# Computed band gap, formation energy and effective hole mass across a set of crystals that contain indium

This table reports the band gap, formation energy and effective hole mass of 13 crystals that contain indium, calculated with PBEsol using VASP.

```
crystal              band gap (eV)  formation energy (eV/atom)  hole mass (mₑ)
Sc2AlInO6 (P-6m2)             2.45                      −2.906             1.3
Sc3In3WO12 (R3)               2.91                      −2.562             1.8
Y2Sc3Al3InN9 (P31m)           0.96                      −1.439             0.5
Sc2Al3In2N7 (Cm)              2.28                      −1.007             0.5
Sc4GaIn3N8 (Pm)               1.06                      −0.969             0.5
ScAlInN3 (I4mm)               0.73                      −0.959             0.6
ScAlIn2N4 (I-4)               1.67                      −0.789             3.5
Al2GaIn3N6 (P31m)             0.76                      −0.525             0.3
AlInP2 (Pmc2_1)               1.41                      −0.380             0.3
Al2InAs3 (Cm)                 1.04                      −0.341             0.2
In4AsP3 (I-42m)               0.32                      −0.199             0.1
Al5In3Sb8 (Cm)                0.70                      −0.089             0.1
Al6Ga4InBSb12 (Cm)            0.64                      −0.035             0.1
```

Splitting the table into the 7 crystals that contain scandium and the rest gives mean values of effective hole mass of 1.2 mₑ and 0.2 mₑ, respectively. Moving to entries with a higher formation energy, one usually finds that the effective hole mass is smaller. Compared with Y2Sc3Al3InN9, ScAlIn2N4 has a higher formation energy (−0.789 eV/atom vs. −1.439 eV/atom) and still a larger effective hole mass (3.5 mₑ vs. 0.5 mₑ), contrary to the trend.